### Maximum shift of a host atom and defect formation energy in a set of point defects in crystals that contain cadmium

We calculated the maximum shift of a host atom and defect formation energy of 14 point defects in crystals that contain cadmium with PBE in the unnamed plane-wave code, and the table collects the results.

```
crystal	crystal structure	defect	max. shift of a host atom (Å)	defect formation energy (eV)
Zn3CdSeS3	Cm	Zn-on-Cd antisite, +1.6% biaxial strain in the (001) plane, cell of 32 atoms	0.164	-0.208
ZnCdTeSe	R3m	Te-on-Se antisite, cell of 28 atoms	0.141	0.484
ZnCdO2	P-4m2	Zn vacancy, cell of 31 atoms	0.406	5.327
Zn3Cd2SeS4	R3m	Zn vacancy (next to 4 S), cell of 39 atoms	0.103	3.885
Cd2Hg2Te3Se	R3m	Cd vacancy (next to 4 Te), cell of 31 atoms	0.303	2.308
Zn4Cd4Te7S	Cm	Zn vacancy (site 2 of 4), cell of 31 atoms	0.261	2.053
Cd4Hg2Se5S	Cm	S interstitial, cell of 37 atoms	1.258	1.256
Cd2SeS	P3m1	Se interstitial, cell of 37 atoms	1.257	1.484
MgCdSeS	P3m1	Mg-on-Cd antisite, cell of 36 atoms	0.083	-1.394
Cd6TeSe2S3	Cm	Se vacancy (site 1 of 2), cell of 35 atoms	0.684	2.314
ZnCd3Se3S	R3m	Zn vacancy, cell of 31 atoms	0.108	3.530
ZnCdTe2	R3m	Zn vacancy, cell of 27 atoms	0.286	2.359
ZnCdSeS	P3m1	S interstitial, cell of 37 atoms	1.045	1.012
Zn2In2CdO6	R3m	Zn-on-In antisite (5-fold site), cell of 44 atoms	0.262	1.119
```

Among these crystals, the Mg-on-Cd antisite in MgCdSeS has the smallest maximum shift of a host atom, 0.083 Å, while that of the S interstitial in Cd4Hg2Se5S is largest, 1.258 Å. In this table, the defect formation energy and the maximum shift of a host atom show no clear relation. Averaged over the 9 crystals that contain zinc, the maximum shift of a host atom is 0.308 Å. For the remaining crystals the mean is 0.717 Å. The defects considered are neutral. Atoms removed or added are exchanged with the pure elements.